Films with (11-20) faces: calculated surface energy and mean nearest-neighbour distance

We report the surface energy and mean nearest-neighbour distance of 7 films with (11-20) faces. Each value was calculated with PBEsol, as implemented in VASP.

| crystal | crystal structure | film | surface energy (J/m²) | mean nearest-neighbour distance (Å) |
|---|---|---|---|---|
| TiTaC(11-20) | P3m1 | 6.1 Å | 3.3 | 2.0629 |
| Nb2C(11-20) | CdI2 type | 4.7 Å | 3.2 | 2.0876 |
| ZrBeSi(11-20) | P6_3/mmc | 9.3 Å | 2.6 | 2.3525 |
| Ga3AlN4(11-20) | P3m1 | 7.9 Å | 2.0 | 1.8766 |
| GePb2C(11-20) | R3m | 6.6 Å | 0.9 | 2.2513 |
| BaPdAs(11-20) | P-6m2 | 10.8 Å | 0.9 | 2.7275 |
| Sn2TeSe(11-20) | R-3m | 6.5 Å | 0.5 | 2.9257 |

The mean nearest-neighbour distance spans from 1.8766 Å for Ga3AlN4(11-20) to 2.9257 Å for Sn2TeSe(11-20). Crystals with a higher surface energy tend to have a smaller mean nearest-neighbour distance. The trend does not hold for Nb2C(11-20) and Ga3AlN4(11-20). Although the surface energy of Nb2C(11-20) is higher (3.2 J/m² compared with 2.0 J/m²), its mean nearest-neighbour distance is larger, at 2.0876 Å against 1.8766 Å.